We calculated the minimum direct gaps of 10 crystals that contain arsenic. The method was HSE06. The calculations ran in VASP. Before these calculations, all structures were relaxed with r2SCAN. The mean atomic mass comes from the formula alone. No calculation was needed for it. Calculations of this kind do not show whether all of these crystals can be made. Some of them exist only on paper.

| crystal | minimum direct gap (eV) | mean atomic mass (u) |
|---|---|---|
| B2SbAs (R3m) | 2.189 | 54.6 |
| GaInSbAs (Pmm2) | 0.169 | 95.3 |
| Al2GaAs2P (I-4m2) | 2.210 | 50.8 |
| B2SbAs (Cm) | 1.278 | 54.6 |
| Al2AsP (P3m1) | 2.686 | 40.0 |
| Cd2As2O7 (C2/m) | 4.057 | 44.2 |
| Al3InAs4 (Amm2) | 1.962 | 61.9 |
| Cs2AgAsBr6 (Fm-3m) | 2.639 | 92.8 |
| In3As2P (Cmc2_1) | 0.753 | 87.5 |
| Al3GaIn2Sb3As3 (Cm) | 0.505 | 80.9 |

No crystal in the table has a minimum direct gap above that of Cd2As2O7, which is 4.057 eV. No crystal has one below that of GaInSbAs, which is 0.169 eV. Crystals with a higher mean atomic mass mostly have a smaller minimum direct gap. An exception is Cs2AgAsBr6. Its mean atomic mass of 92.8 u is higher than the 54.6 u of B2SbAs (Cm). Its minimum direct gap of 2.639 eV is larger than the 1.278 eV of B2SbAs (Cm). The mean minimum direct gap is 0.847 eV for the 4 crystals that contain indium. It is 2.510 eV for the others.